### Computed bulk modulus, shear modulus and formation energy for a set of crystals of space group Pmm2

Listed below are 10 crystals of space group Pmm2, each with its bulk modulus, shear modulus and formation energy as calculated with MACE-MPA-0+D3(BJ) in MACE.

```
crystal       bulk modulus (GPa)  shear modulus (GPa)  formation energy (eV/atom)
Hg8Te6SeS                   37.6                 11.8                       -0.11
Cd4Hg4Te6SeS                40.8                 12.2                       -0.26
GaB3PN3                     99.5                 38.0                       -0.39
BeCd2HgSe4                  53.0                 16.4                       -0.49
ZnSn3O4                     41.8                 16.9                       -1.38
Zn2Cd2GePbO8               131.7                 40.3                       -1.40
MgSn3O4                     46.6                 14.9                       -1.71
SiGe3Sn4O16                198.8                 92.7                       -1.97
SrZr2PbO6                  137.5                 56.2                       -3.04
BaHf2PbO6                  160.8                 84.1                       -3.20
```

With -0.11 eV/atom, Hg8Te6SeS has the highest formation energy in the table, and BaHf2PbO6 has the lowest, at -3.20 eV/atom. As a rule, the bulk modulus tends to be lower where the formation energy is higher. One exception is GaB3PN3: its formation energy is higher than that of ZnSn3O4 (-0.39 eV/atom against -1.38 eV/atom), yet its bulk modulus, 99.5 GPa, is higher than that of ZnSn3O4, 41.8 GPa. ZnSn3O4 and Zn2Cd2GePbO8 have nearly the same formation energy (-1.38 eV/atom and -1.40 eV/atom) but clearly different bulk moduli (41.8 GPa and 131.7 GPa).